Crystals of space group R32: density and volume per atom

A table of 15 crystals of space group R32 is given below, with the density and volume per atom of each. These quantities were computed with PBEsol, and VASP 6.6.1 was used for the calculations.

| crystal | density (g/cm³) | volume per atom (Å³) |
|---|---|---|
| Hf2ZnHgO6 | 9.75 | 12.25 |
| Ni6Bi5Sb | 11.35 | 18.52 |
| LiBiO3 | 7.38 | 11.87 |
| GaInTe3 | 6.37 | 29.59 |
| CoSnO3 | 6.70 | 11.19 |
| Mo3AsP2 | 7.99 | 14.71 |
| Sr5Mg | 2.76 | 46.39 |
| CaCo2SnO6 | 6.32 | 9.80 |
| InPd5 | 11.72 | 15.27 |
| HfZnO3 | 8.42 | 11.51 |
| Mg5Ag | 3.11 | 20.43 |
| SnSb5 | 7.59 | 26.51 |
| Ta3Nb3Al2 | 10.67 | 17.04 |
| Nb3Al2Mo3 | 8.10 | 15.90 |
| SrSc2B2O7 | 2.62 | 16.43 |

The lowest density in this set, 2.62 g/cm³, belongs to SrSc2B2O7, and the highest density, 11.72 g/cm³, belongs to InPd5. From these values, no clear connection between volume per atom and density can be drawn. Density equals mean atomic mass divided by volume per atom. With the mass in u and the volume in Å³, a factor of 1.6605 converts the quotient to g/cm³.